# Distance to the site's neighbours, gap between filled and empty levels, maximum atomic spin moment and change in volume per atom across a set of point defects in crystals that contain silicon

Here are 8 point defects in crystals that contain silicon with their distance to the site's neighbours, gap between filled and empty levels, maximum atomic spin moment and change in volume per atom. Every value comes from a PBEsol calculation in the unnamed plane-wave code.

```json
[
  {"crystal": "CdSiSnO5", "crystal structure": "C2/c", "defect": "Al-doped, cell of 32 atoms", "mean distance to neighbours (Å)": 1.7629, "gap between filled and empty levels (eV)": 0.00, "max. spin moment of an atom (μB)": 0.118, "change in volume (%)": 0.877},
  {"crystal": "Mg2SiGeN4", "crystal structure": "Pc", "defect": "Ga-doped, cell of 32 atoms", "mean distance to neighbours (Å)": 1.9201, "gap between filled and empty levels (eV)": 0.00, "max. spin moment of an atom (μB)": 0.127, "change in volume (%)": 1.897},
  {"crystal": "Ge2SiN4", "crystal structure": "Pm", "defect": "12.5% O", "mean distance to neighbours (Å)": 1.9971, "gap between filled and empty levels (eV)": 0.00, "max. spin moment of an atom (μB)": 0.153, "change in volume (%)": 3.391},
  {"crystal": "MgCu2SiSe4", "crystal structure": "Pmn2_1", "defect": "Cl-doped, cell of 32 atoms", "mean distance to neighbours (Å)": 2.5355, "gap between filled and empty levels (eV)": 0.11, "max. spin moment of an atom (μB)": 0.237, "change in volume (%)": 0.891},
  {"crystal": "LuScSi2O7", "crystal structure": "C2", "defect": "Al-doped, cell of 44 atoms", "mean distance to neighbours (Å)": 1.7562, "gap between filled and empty levels (eV)": 0.00, "max. spin moment of an atom (μB)": 0.305, "change in volume (%)": 1.122},
  {"crystal": "ZrSiO4", "crystal structure": "C2", "defect": "16.7% Ga", "mean distance to neighbours (Å)": 1.8558, "gap between filled and empty levels (eV)": 0.88, "max. spin moment of an atom (μB)": 0.367, "change in volume (%)": 2.889},
  {"crystal": "MgZnSi2O6", "crystal structure": "R3", "defect": "7.14% V", "mean distance to neighbours (Å)": 1.9109, "gap between filled and empty levels (eV)": 0.30, "max. spin moment of an atom (μB)": 0.762, "change in volume (%)": 0.875},
  {"crystal": "Ni2SiO4", "crystal structure": "spinel", "defect": "F-doped, cell of 28 atoms", "mean distance to neighbours (Å)": 1.6079, "gap between filled and empty levels (eV)": 0.07, "max. spin moment of an atom (μB)": 1.586, "change in volume (%)": 1.903}
]
```

A larger maximum atomic spin moment usually comes with a larger gap between filled and empty levels here, with some exceptions. Compare F-doped Ni2SiO4 and ZrSiO4 with 16.7% Ga. The maximum atomic spin moment of F-doped Ni2SiO4 is larger (1.586 μB against 0.367 μB), but its gap between filled and empty levels is smaller (0.07 eV against 0.88 eV).